For 10 crystals of space group C222 that contain phosphorus, the lattice parameter c, band gap and volume per atom were calculated with PBEsol, using VASP 6.6.1. The results are given in the table below. Whether all of these crystals can be made is not something these calculations can tell. Some of them are known only on paper.

```
crystal       c (Å)  band gap (eV)  volume per atom (Å³)
In3SbP2      6.1056          0.000                28.241
In3As2P      6.0276          0.000                27.285
In6AsP5      5.9141          0.407                25.846
AlGaInP3     5.5833          1.422                21.871
Al5InP6      5.5351          1.492                21.189
Al6AsP5      5.5053          1.322                20.854
Ga6AsP5      5.4722          1.362                20.482
Ga4B2SbAsP4  5.2198          0.000                18.482
Al3P2N       5.1080          0.000                16.439
CdHgAs2P2    4.5830          0.000                23.379
```

The series Al6AsP5 1.322 eV, Ga6AsP5 1.362 eV, In6AsP5 0.407 eV differs only in one element, taken further down the same group each time. The band gap does not follow one direction throughout. The band gap does not follow the volume per atom in any clear way across this set.